We calculated the band gaps of 9 crystals of three elements with LAK, using VASP 6.6.1. The results are summarized in the table. All geometries had been relaxed with PBE+D3(BJ) prior to the calculations reported here. Mean atomic masses are derived from the formulas and are not outputs of the calculations.

| crystal | band gap (eV) | mean atomic mass (u) |
|---|---|---|
| CdGeI4 (Pm) | 2.260 | 115.4 |
| WSeS (P-3m1) | 0.925 | 98.3 |
| LiAuI4 (P2_1/c) | 0.768 | 118.6 |
| Mo2Te3Se (P3m1) | 0.649 | 108.9 |
| TiSeS (R3m) | 0.148 | 53.0 |
| ReWSe4 (P-6m2) | 0.000 | 114.3 |
| HgSiN2 (P-6m2) | 0.000 | 64.2 |
| ReSeS (P-6m2) | 0.000 | 99.1 |
| Hf2Te3Se (P3m1) | 0.000 | 136.5 |

In this table, the band gap and the mean atomic mass show no clear relation to each other. The mean band gap is 0.287 eV among the 6 crystals that contain selenium and 1.009 eV among those that do not.